## Calculated bulk modulus, longitudinal speed of sound and volume per atom of crystals of space group I4/mmm that contain nitrogen

r2SCAN calculations in the unnamed code gave the bulk modulus, longitudinal speed of sound and volume per atom listed here for 15 crystals of space group I4/mmm that contain nitrogen.

| crystal | bulk modulus (GPa) | longitudinal speed of sound (km/s) | volume per atom (Å³) |
|---|---|---|---|
| Ti2NbCN2 | 298.09 | 9.562 | 10.139 |
| CrN | 270.09 | 9.278 | 8.950 |
| Ti2MoCN2 | 308.76 | 9.250 | 9.812 |
| Ti2MoN3 | 313.44 | 8.667 | 9.684 |
| Zr3CN2 | 251.69 | 8.330 | 12.401 |
| Nb3CN2 | 290.04 | 7.986 | 10.968 |
| Sc3In2N5 | 200.69 | 7.896 | 11.912 |
| YSc2InN4 | 190.86 | 7.886 | 12.595 |
| HfTi2N3 | 278.03 | 7.829 | 10.338 |
| Zr3HfN4 | 268.18 | 7.393 | 11.940 |
| Zr3RuN4 | 266.32 | 7.357 | 11.587 |
| Zr2HfN3 | 266.13 | 7.140 | 11.913 |
| Zr2N2O | 157.18 | 7.070 | 17.797 |
| Y3InN4 | 167.86 | 7.065 | 14.226 |
| Lu3InN4 | 183.87 | 5.743 | 13.206 |

The highest bulk modulus belongs to Ti2MoN3 (313.44 GPa), the lowest to Zr2N2O (157.18 GPa). In most pairs of crystals, the one with the higher bulk modulus has the smaller volume per atom. Compare Ti2NbCN2 and CrN: the bulk modulus is 298.09 GPa against 270.09 GPa, so higher for Ti2NbCN2, but the volume per atom of Ti2NbCN2, 10.139 Å³, is larger than the 8.950 Å³ of CrN. Zr3HfN4 and Sc3In2N5 form one more exception, as Zr3HfN4 has the higher bulk modulus of the two (268.18 GPa and 200.69 GPa) but a larger volume per atom (11.940 Å³ and 11.912 Å³). For the 4 crystals that contain indium, the bulk modulus averages 185.82 GPa. For the others it averages 269.81 GPa.